Calculated band gap, formation energy and volume per atom for crystals that contain sulfur

Each of the 9 crystals that contain sulfur in this table has its band gap, formation energy and volume per atom given, calculated with PBE in GPAW.

\begin{tabular}{lrrrr}
\hline
crystal & structure & band gap (eV) & formation energy (eV/atom) & volume per atom (Å³) \\
\hline
NaPS3 & C2/m & 1.900 & -0.5860 & 25.2 \\
Si2SnS6 & C2 & 1.436 & -0.4487 & 24.6 \\
HfTi2SnS8 & C222 & 0.310 & -0.9660 & 23.7 \\
Zn6Te2SeS3 & P31m & 0.683 & -0.6281 & 23.6 \\
ScCd2CuS4 & I-42m & 1.283 & -0.9008 & 23.5 \\
ZrHfS4 & Cmmm & 0.382 & -1.4672 & 23.2 \\
Nb2AlCoS2 & Pm & 0.000 & -0.6512 & 15.3 \\
TiS & NiAs type & 0.000 & -1.4374 & 14.9 \\
MnS2 & Pa-3 & 0.000 & -0.4601 & 14.1 \\
\hline
\end{tabular}

Crystals with a larger band gap mostly have a larger volume per atom too. ScCd2CuS4 and HfTi2SnS8 go against this. ScCd2CuS4 has the larger band gap, 1.283 eV to 0.310 eV, while its volume per atom of 23.5 Å³ is smaller than the 23.7 Å³ of HfTi2SnS8. The volume per atom ranges from 14.1 Å³ for MnS2 up to 25.2 Å³ for NaPS3.